Calculated volume per atom, maximum zone-centre phonon frequency without LO shift and elastic constant C13 for crystals that contain indium

For 21 crystals that contain indium the table gives volume per atom, maximum zone-centre phonon frequency without LO shift and elastic constant C13, each value calculated at the SevenNet-0 level with SevenNet 0.13.0.

| crystal | structure | volume per atom (Å³) | max. phonon at Γ, no LO shift (cm⁻¹) | C13 (GPa) |
|---|---|---|---|---|
| Sc2InBN4 | P4/mmm | 11.34 | 1098.4 | 83.26 |
| ScAl2InO6 | P-3m1 | 10.94 | 763.2 | 135.86 |
| AlInCu2O4 | R-3m | 12.16 | 740.9 | 107.27 |
| GaInCuAgO4 | P3m1 | 13.37 | 697.5 | 93.43 |
| ScAlIn2N4 | P3m1 | 14.33 | 658.5 | 95.20 |
| AlGa2InO6 | R3 | 10.41 | 645.0 | 110.09 |
| ScZn4InO7 | P6_3/mmc | 12.84 | 640.4 | 88.16 |
| ScAlIn2O6 | R3 | 11.63 | 623.1 | 103.65 |
| LiInSn2O6 | R3 | 12.43 | 596.1 | 66.14 |
| In3SbO6 | R3 | 13.71 | 547.0 | 83.44 |
| Li2ScInO4 | I-4m2 | 10.87 | 532.5 | 69.17 |
| Ti2InN3 | P-3m1 | 10.66 | 523.5 | 218.38 |
| Ga2In3As3N2 | R3m | 21.75 | 494.6 | 39.18 |
| LaNbInC | P6_3mc | 19.73 | 474.0 | 73.29 |
| Sc2InBiN4 | P4/mmm | 13.27 | 377.0 | 118.30 |
| AlInS3 | R-3 | 20.09 | 341.0 | 43.36 |
| Al2In3As4P | R3m | 26.34 | 324.9 | 31.59 |
| In7Sb2P5 | R3m | 29.10 | 311.0 | 30.04 |
| GaIn2BiS6 | R3 | 22.95 | 294.3 | 48.03 |
| In2Co3 | P-3m1 | 15.96 | 208.8 | 85.37 |
| InAgAu2 | I-4m2 | 19.00 | 116.0 | 92.68 |

If you run down the column, Ti2InN3 has the highest elastic constant C13 at 218.38 GPa, and In7Sb2P5 has the lowest at 30.04 GPa. On the whole, the larger the volume per atom, the lower the elastic constant C13, as a rule rather than without fail. The tendency does not hold for every pair. ScAlIn2N4 has the larger volume per atom (14.33 Å³ against 10.87 Å³ for Li2ScInO4), yet its elastic constant C13 of 95.20 GPa is higher than that of Li2ScInO4, at 69.17 GPa. Likewise, if you compare InAgAu2 with LiInSn2O6, you find that the volume per atom of InAgAu2 is larger, at 19.00 Å³ versus 12.43 Å³, but the elastic constant C13 of InAgAu2 (92.68 GPa) is higher than that of LiInSn2O6 (66.14 GPa). With volumes per atom of 10.87 Å³ and 10.66 Å³, Li2ScInO4 and Ti2InN3 are practically level, while their elastic constants C13, 69.17 GPa and 218.38 GPa, differ clearly.